For 7 crystals that contain indium, the table gives formation energy, Young's modulus and Debye temperature. The values come from PET-OMat-S calculations that I run in UPET 0.3.1.

```
crystal            formation energy (eV/atom)  Young's modulus (GPa)  elastic Debye temperature (K)
Mg14ZnIn (Amm2)                         -0.02                     44                          312.4
Ga3In4Sb4As3 (Cm)                       -0.17                     62                          227.3
In2B2AsP3 (Pm)                           0.22                     71                          301.6
In6AsP5 (P3m1)                          -0.23                     76                          278.9
Ga3In4P7 (R3m)                          -0.28                     91                          329.0
AlInP2 (R3m)                            -0.40                     93                          367.6
AlInCoNi (I4/mmm)                       -0.21                    107                          312.9
```

I see a tendency for the formation energy to be lower in crystals whose Young's modulus is higher. Compare AlInCoNi with Ga3In4P7. The Young's modulus is 107 GPa for AlInCoNi and 91 GPa for Ga3In4P7. The formation energy is -0.21 eV/atom and -0.28 eV/atom. So AlInCoNi has the higher Young's modulus and yet the higher formation energy. The formation energy is highest for In2B2AsP3, at 0.22 eV/atom, and lowest for AlInP2, at -0.40 eV/atom.